## Crystals of space group P6/mmm, calculated lattice parameter c, Fermi velocity and formation energy

The table lists lattice parameter c, Fermi velocity and formation energy for 6 crystals of space group P6/mmm. All values were calculated with TPSS in VASP.

```
crystal  c (Å)  mean Fermi velocity (×10⁵ m/s)  formation energy (eV/atom)
SrGa2    4.739                           5.391                       -0.52
LaGa2    4.404                           4.852                       -0.74
BaC2     4.719                           7.827                        1.13
BaSb2    4.656                           4.871                       -0.72
BaSi2    5.070                           5.679                       -0.39
CaGa2    4.295                           5.818                       -0.51
```

The formation energy ranges from -0.74 eV/atom for LaGa2 to 1.13 eV/atom for BaC2. Where the formation energy is higher, the Fermi velocity is mostly higher too.

Compare BaSi2 with CaGa2. The formation energy is -0.39 eV/atom for BaSi2 and -0.51 eV/atom for CaGa2. The Fermi velocity is 5.679 ×10⁵ m/s for BaSi2 and 5.818 ×10⁵ m/s for CaGa2, so BaSi2 has the lower Fermi velocity despite its higher formation energy. Mean formation energy: -0.59 eV/atom for the 3 crystals that contain gallium, 0.01 eV/atom for the rest.